What follows is a table of 11 films that contain nitrogen. The surface energy, electron affinity and band gap in it were calculated at the PBE level with VASP.

| crystal | crystal structure | film | surface energy (J/m²) | electron affinity (eV) | band gap (eV) |
|---|---|---|---|---|---|
| BaSiN2(001) | Cmce | 11.5 Å | 1.254 | 1.2 | 1.89 |
| AlN(10-10) | P6_3/mmc | 5.7 Å | 1.815 | 3.3 | 1.80 |
| YScAlInN4(010) | Cm | 8.8 Å | 1.074 | 2.8 | 1.31 |
| YAlGaN3(100) | P2_1 | 10.2 Å | 1.577 | 1.9 | 1.87 |
| Al3AsN2(100) | Imm2 | 9.9 Å | 0.826 | 3.8 | 1.34 |
| GaBPN(11-20) | R3m | 9.6 Å | 1.192 | 4.2 | 0.92 |
| AlIn2As2N(100) | Imm2 | 7.7 Å | 0.263 | 4.6 | 0.15 |
| B2AsN(010) | Cm | 4.2 Å | 0.382 | 4.2 | 0.46 |
| Sc2BiN3(010) | Immm | 4.8 Å | 0.308 | 1.9 | 1.71 |
| ScAl3Ga2N6(010) | C2/m | 13.4 Å | 2.555 | 4.5 | 0.43 |
| YScN2(010) | C2/m | 5.0 Å | 2.522 | 2.8 | 0.29 |

There is a general tendency for the electron affinity to be smaller when the band gap is larger, but it is a tendency, not a strict rule. GaBPN(11-20) and YScN2(010) go against the trend. The band gap is larger for GaBPN(11-20) (0.92 eV versus 0.29 eV), but the electron affinity of GaBPN(11-20) (4.2 eV) is larger than that of YScN2(010) (2.8 eV).